Crystals of three elements compared by elastic constant C11 and elastic constant C12

Calculations with SevenNet-l3i5, run in SevenNet, supplied the elastic constant C11 and elastic constant C12 of the 16 crystals of three elements collected in the table below.

| crystal | C11 (GPa) | C12 (GPa) |
|---|---|---|
| TiIn3O6 (R3) | 225 | 125.5 |
| In4P3N (P-43m) | 86 | 47.4 |
| Fe3SnPb (R-3m) | 153 | 82.5 |
| Sr2Cd5Ni5 (P-6m2) | 78 | 43.0 |
| NiCu2Ir (P4mm) | 261 | 85.4 |
| FeNi2Si (Heusler) | 132 | 173.1 |
| V6AlP (Pm-3) | 229 | 151.6 |
| LiEuO2 (R-3m) | 132 | 50.2 |
| Co2MoSi (Heusler) | 223 | 287.2 |
| BaTiS3 (P3m1) | 42 | 66.1 |
| TiAl6W (P4/mmm) | 169 | 154.3 |
| TaSi2C3 (P3m1) | 334 | 130.6 |
| NaAlO2 (R-3m) | 304 | 104.5 |
| TaCuIr2 (P4/mmm) | 386 | 178.6 |
| TiTaRu2 (P4/mmm) | 299 | 232.7 |
| K2WCl6 (Fm-3m) | 14 | 9.9 |

Of all the crystals listed, TaCuIr2 has the highest elastic constant C11, namely 386 GPa, and K2WCl6 the lowest, namely 14 GPa. In most cases, the crystals with the higher elastic constant C12 are also the ones with the higher elastic constant C11. Not every crystal follows suit. Although FeNi2Si exceeds NiCu2Ir in elastic constant C12, with 173.1 GPa against 85.4 GPa, its elastic constant C11 of 132 GPa is lower than that of NiCu2Ir, which is 261 GPa.